For 7 point defects in crystals that contain tellurium we calculated the distance to the site's neighbours and change in volume per atom with r2SCAN+rVV10, using the unnamed plane-wave code, and the results are collected in the table below.

```
crystal     crystal structure                      defect  mean distance to neighbours (Å)  change in volume (%)
WTe2                 P6_3/mmc                    12.5% Ti                            2.758                   0.8
Mo2Te2SeS                  Cm                      25% In                            2.767                   4.9
WMoTe2Se2                P3m1                    16.7% Sb                            2.770                   3.0
Pd2Te2SeS                P3m1   I-doped, cell of 36 atoms                            2.857                   3.2
As2Te3                   C2/m  Mg-doped, cell of 30 atoms                            2.920                  -0.6
Li3TlTe3                Pm-3m  Mg-doped, cell of 56 atoms                            2.922                  -0.8
Sn2Sb2Te4S              P-3m1  Ge-doped, cell of 36 atoms                            3.036                  -1.8
```

Across the table, the change in volume per atom ranges from -1.8 % for Ge-doped Sn2Sb2Te4S to 4.9 % for Mo2Te2SeS with 25% In. As a rule, though not in every case, the crystals with a larger distance to the site's neighbours are those with a smaller change in volume per atom. A counterexample is I-doped Pd2Te2SeS, whose distance to the site's neighbours (2.857 Å) is larger than that of WTe2 with 12.5% Ti (2.758 Å) but whose change in volume per atom (3.2 %) is larger than the value for WTe2 with 12.5% Ti (0.8 %). WTe2 with 12.5% Ti and Mo2Te2SeS with 25% In have nearly the same distance to the site's neighbours (2.758 Å and 2.767 Å), yet their change in volume per atom differs clearly, 0.8 % against 4.9 %. The mean change in volume per atom is 3.7 % among the 3 crystals that contain selenium and -0.6 % among those that do not.